# Maximum zone-centre phonon frequency without LO shift and bulk modulus for crystals of space group Imm2 that contain nitrogen

This table lists maximum zone-centre phonon frequency without LO shift and bulk modulus for 9 crystals of space group Imm2 that contain nitrogen. All values were calculated with PET-OMat-S in UPET.

```
crystal    max. phonon at Γ, no LO shift (cm⁻¹)  bulk modulus (GPa)
In5AsP3N                                    385                  63
Ga5AsP3N                                    449                  82
Al5AsP3N                                    510                  90
Al3P2N                                      639                 101
AlIn4AsN4                                   549                 105
HfCrN2                                      647                 233
ZrHfTiN3                                    554                 248
TaNb2CN2                                    712                 291
HfWN2                                       551                 301
```

The maximum zone-centre phonon frequency without LO shift ranges from 385 cm⁻¹ for In5AsP3N to 712 cm⁻¹ for TaNb2CN2. Where the maximum zone-centre phonon frequency without LO shift is higher, the bulk modulus is usually higher too. Compare HfCrN2 with HfWN2. The maximum zone-centre phonon frequency without LO shift of HfCrN2, 647 cm⁻¹, is higher than the 551 cm⁻¹ of HfWN2. The bulk modulus of HfCrN2, 233 GPa, is lower than the 301 GPa of HfWN2. This goes against the tendency. The mean maximum zone-centre phonon frequency without LO shift is 473 cm⁻¹ for the 4 crystals that contain arsenic. For the remaining crystals it is 621 cm⁻¹.